I've put the Debye temperature, mean nearest-neighbour distance, elastic constant C33 and bulk modulus of 14 crystals that contain carbon into the table below. The figures come from PET-OMat-S calculations run in UPET.

```
crystal      structure  elastic Debye temperature (K)  mean nearest-neighbour distance (Å)  C33 (GPa)  bulk modulus (GPa)
Ta2MoCN2         P-6m2                         573.04                                2.205        661                 328
Nb5C2N3          P-6m2                         707.13                                2.254        701                 293
HfMo2CN2          P3m1                         435.14                                2.175        381                 279
Nb2RuC        P6_3/mmc                         442.24                                2.341        410                 232
Sc2Co3Ru3C2      P-4m2                         536.33                                2.123        392                 210
YNbC2             R-3m                         644.24                                2.325        356                 195
Si6SnC7          I-4m2                         932.95                                1.921        344                 192
Si6PbC7          I-4m2                         817.60                                1.928        327                 185
TiTaC             P3m1                         405.90                                2.155        363                 182
Ti4Cr2CN         P-3m1                         306.65                                2.258        301                 179
HfMoSiC            R3m                         291.42                                2.300        259                 178
Ge4C             I-4m2                         394.72                                2.268        134                  84
Ge2SnPb2C        I-4m2                         202.06                                2.544         67                  49
Na2Zn2SeC         P4mm                         229.21                                2.466         71                  42
```

There is a general tendency for the elastic constant C33 to be higher where the bulk modulus is higher. Take Si6SnC7 and TiTaC, which do not fit: the bulk modulus of Si6SnC7 is higher (192 GPa, against 182 GPa for TiTaC), whilst its elastic constant C33 is lower (344 GPa, against 363 GPa). The elastic constant C33 is highest for Nb5C2N3, at 701 GPa, and lowest for Ge2SnPb2C, at 67 GPa.